Here we look at 8 films that contain scandium. Their surface energy, work function, density of states near the Fermi level and band gap, given in the table, come from calculations with PBE carried out in VASP.

| crystal | crystal structure | film | surface energy (J/m²) | work function (eV) | DOS within 0.2 eV of the Fermi level (states/eV per atom) | band gap (eV) |
|---|---|---|---|---|---|---|
| ScInCu2(110) | Heusler | 4.5 Å | 1.21 | 4.065 | 0.8 | 0.0 |
| ScTaGe4(110) | F222 | 4.5 Å | 0.99 | 4.123 | 0.5 | 0.0 |
| ScTaCo2(110) | P4/mmm | 13.1 Å | 1.67 | 3.908 | 0.8 | 0.0 |
| LiSc2Pt(110) | Heusler | 9.3 Å | 1.23 | 3.710 | 1.0 | 0.0 |
| ScSb3Te2Se(11-20) | R3m | 10.4 Å | 0.15 | 4.133 | 0.3 | 0.0 |
| ScMnAu4(010) | C2/m | 5.4 Å | 1.35 | 4.131 | 0.6 | 0.0 |
| ScAg2(110) | I4/mmm | 10.1 Å | 1.06 | 4.007 | 0.7 | 0.0 |
| Sc2Nb2AgAu(010) | Cm | 6.1 Å | 1.40 | 3.636 | 0.9 | 0.0 |

Of all the crystals in the table, ScTaCo2(110) has the highest surface energy, 1.67 J/m², and ScSb3Te2Se(11-20) the lowest, 0.15 J/m². Broadly speaking, the crystals with a higher surface energy are also those with a higher density of states near the Fermi level, though the link is a tendency rather than a rule.

ScTaCo2(110) and LiSc2Pt(110) go against this tendency. ScTaCo2(110) has the higher surface energy (1.67 J/m² against 1.23 J/m²), yet its density of states near the Fermi level is lower: 0.8 states/eV per atom against 1.0 states/eV per atom. Likewise, ScMnAu4(010) has a higher surface energy than ScInCu2(110) (1.35 J/m² versus 1.21 J/m²), but its density of states near the Fermi level is lower, with 0.6 states/eV per atom for ScMnAu4(010) compared with 0.8 states/eV per atom for ScInCu2(110).